This table gives maximum shift of a host atom and defect formation energy for 11 point defects in crystals that contain oxygen, all values calculated with SevenNet-l3i5 in SevenNet 0.13.0.

| crystal | crystal structure | defect | max. shift of a host atom (Å) | defect formation energy (eV) |
|---|---|---|---|---|
| MgZnO2 | R-3m | O vacancy (next to 6 Mg), cell of 31 atoms | 0.03 | 6.61 |
| SiGe2SnO8 | C2/m | Si-on-Ge antisite, cell of 36 atoms | 0.09 | -2.57 |
| BaSr2Ti3O9 | P-3m1 | O vacancy (site 1 of 2), cell of 29 atoms | 0.20 | 4.89 |
| Si2GeO6 | C2 | Si vacancy, cell of 35 atoms | 0.34 | 15.22 |
| CdSbO3 | R3 | Cd vacancy (site 2 of 2), cell of 29 atoms | 0.41 | 0.93 |
| ScAl2GaO6 | R3 | O vacancy (site 2 of 2), cell of 39 atoms | 0.53 | 5.96 |
| Zr3HfO8 | I-42m | H interstitial, cell of 25 atoms | 0.61 | 1.78 |
| SiGeSn2O8 | Cmm2 | O interstitial, cell of 49 atoms | 0.65 | 2.50 |
| CaMgO2 | R-3m | O interstitial, cell of 29 atoms | 0.74 | 1.61 |
| LuYTa2O8 | P2 | Ta vacancy (site 2 of 2), cell of 23 atoms | 1.00 | 15.07 |
| La2CuO4 | Cmce | O vacancy (5-fold site), cell of 27 atoms | 1.27 | 3.95 |

Across the table, maximum shift of a host atom does not follow defect formation energy in any evident way. The energies refer to neutral defects and to the exchange of atoms with the pure elements.